Calculations with r2SCAN in GPAW 26.7.0 gave the mean nearest-neighbour distance and density of 9 crystals that contain lanthanum, which are collected in the table below. The mean atomic mass did not come from the calculations. It was obtained directly from the formula of each crystal.

```
crystal    structure  mean atomic mass (u)  mean nearest-neighbour distance (Å)  density (g/cm³)
LaBC            I4mm                 53.91                               1.8011              4.7
LaPb2Bi       P4/mmm                190.57                               3.4410             10.3
LaPd3     Cu3Au type                114.54                               2.9791             10.2
LaFeGe3         I4mm                 82.53                               2.4700              7.3
LaInAg2      Heusler                117.37                               3.1184              8.3
LaGaSb2       C222_1                113.04                               2.9338              6.7
LaLuB12        Fm-3m                 31.69                               1.8352              5.3
LaYAl2O6      P4/mmm                 37.78                               2.0134              6.0
LaBi       rock salt                173.94                               3.3322              7.8
```

No crystal in the table exceeded LaPb2Bi in density (10.3 g/cm³), and none fell below LaBC (4.7 g/cm³). The table showed a tendency for the mean nearest-neighbour distance to be larger in crystals where the density was higher. Compared with LaBi, LaPd3 had a higher density, 10.2 g/cm³ against 7.8 g/cm³, and yet a smaller mean nearest-neighbour distance, 2.9791 Å against 3.3322 Å, contrary to the tendency.